## Results for crystals that contain platinum: density of states near the Fermi level and formation energy

The table lists density of states near the Fermi level and formation energy for 7 crystals that contain platinum, calculated with PBE in CP2K. Only the mean atomic mass is not computed here. It is derived from the formula.

\begin{tabular}{lrrr}
\hline
crystal & DOS within 0.2 eV of the Fermi level (states/eV per atom) & formation energy (eV/atom) & mean atomic mass (u) \\
\hline
Pd3PtSi4 (Amm2) & 0.22 & -0.49 & 78.3 \\
Pt2SiGe (P2\_1) & 0.22 & -0.39 & 122.7 \\
Pt6SiGeSn (P-6) & 0.19 & -0.37 & 154.4 \\
PtSi (zinc blende) & 0.42 & -0.35 & 111.6 \\
Al2Cu5Pt (R-3m) & 0.27 & -0.27 & 70.8 \\
AuHg2PtGe2 (R-3m) & 0.43 & -0.04 & 156.4 \\
Al3Pt3BC (Amm2) & 0.36 & 0.20 & 86.1 \\
\hline
\end{tabular}

Where the density of states near the Fermi level is higher, the formation energy is higher in most cases. The comparison between Pd3PtSi4 and Pt6SiGeSn breaks the pattern. The density of states near the Fermi level is 0.22 states/eV per atom for Pd3PtSi4 and 0.19 states/eV per atom for Pt6SiGeSn, but the formation energy of Pd3PtSi4, -0.49 eV/atom, is lower than the -0.37 eV/atom found for Pt6SiGeSn. AuHg2PtGe2 has the highest density of states near the Fermi level (0.43 states/eV per atom), Pt6SiGeSn the lowest (0.19 states/eV per atom).

Whether every crystal here can actually be made is not settled by calculations of this kind. Some are known only on paper.